### Computed lattice parameter c and mean nearest-neighbour distance for crystals of the WC type

Calculations with r2SCAN+rVV10 in VASP give the lattice parameter c and mean nearest-neighbour distance of 10 crystals of the WC type, collected in the table. The mean atomic mass requires no calculation, as the formula determines it.

```
crystal	c (Å)	mean nearest-neighbour distance (Å)	mean atomic mass (u)
BN	2.219	1.8069	12.4
TiO	2.821	2.1466	31.9
VN	2.636	2.0528	32.5
YN	3.038	2.4528	51.5
NbN	2.873	2.2272	53.5
MoN	2.842	2.1785	55.0
VSe	3.245	2.5043	65.0
TaN	2.886	2.2262	97.5
TaCo	4.139	2.6421	119.9
HfSe	3.600	2.7064	128.7
```

In most cases, the lattice parameter c is larger where the mean nearest-neighbour distance is larger. The trend does not hold for NbN and TaN. Although the mean nearest-neighbour distance of NbN is larger (2.2272 Å versus 2.2262 Å), its lattice parameter c, 2.873 Å, is smaller than that of TaN, 2.886 Å. A mean lattice parameter c of 2.749 Å is found for the 6 crystals that contain nitrogen, against 3.451 Å for all others. The largest lattice parameter c belongs to TaCo (4.139 Å), the smallest to BN (2.219 Å).